### Films with (11-20) faces and their ionisation energy, electron affinity and band gap

Below are 11 films with (11-20) faces. For each, the ionisation energy, electron affinity and band gap are given. The values come from PBE0@PBE calculations in GPAW. The geometries come from an earlier relaxation with PBE.

| crystal | crystal structure | film | ionisation energy (eV) | electron affinity (eV) | band gap (eV) |
|---|---|---|---|---|---|
| Al3As2P(11-20) | P3m1 | 6.0 Å | 6.2 | 4.6 | 1.682 |
| Ga2AsP(11-20) | R3m | 6.0 Å | 5.9 | 4.3 | 1.667 |
| SiSnC2(11-20) | P6_3mc | 6.7 Å | 5.8 | 3.9 | 1.866 |
| GeTe(11-20) | R3m | 8.5 Å | 5.3 | 3.7 | 1.694 |
| MgZnO2(11-20) | R-3m | 9.1 Å | 6.7 | 3.1 | 3.514 |
| Al2SbAs(11-20) | R3m | 4.2 Å | 6.1 | 3.1 | 3.016 |
| ZnCdSeS(11-20) | P3m1 | 4.1 Å | 7.2 | 3.1 | 4.173 |
| Si3Ge(11-20) | P3m1 | 11.7 Å, H-capped | 5.2 | 2.9 | 2.371 |
| NaLaSeO(11-20) | R3m | 16.0 Å | 4.9 | 1.7 | 3.246 |
| BaHgO2(11-20) | R-3m | 6.3 Å | 5.6 | 1.5 | 4.122 |
| Sr2ClF3(11-20) | R3m | 4.2 Å | 8.3 | 1.1 | 7.252 |

The band gap and the electron affinity tend to move in opposite directions. A larger band gap usually comes with a smaller electron affinity. Compare ZnCdSeS(11-20) and NaLaSeO(11-20). The band gap of ZnCdSeS(11-20) is larger: 4.173 eV against 3.246 eV. But its electron affinity is larger: 3.1 eV against 1.7 eV.

The band gap ranges from 1.667 eV for Ga2AsP(11-20) to 7.252 eV for Sr2ClF3(11-20). The band gap is almost equal for ZnCdSeS(11-20) (4.173 eV) and BaHgO2(11-20) (4.122 eV). The electron affinity is not: 3.1 eV against 1.5 eV.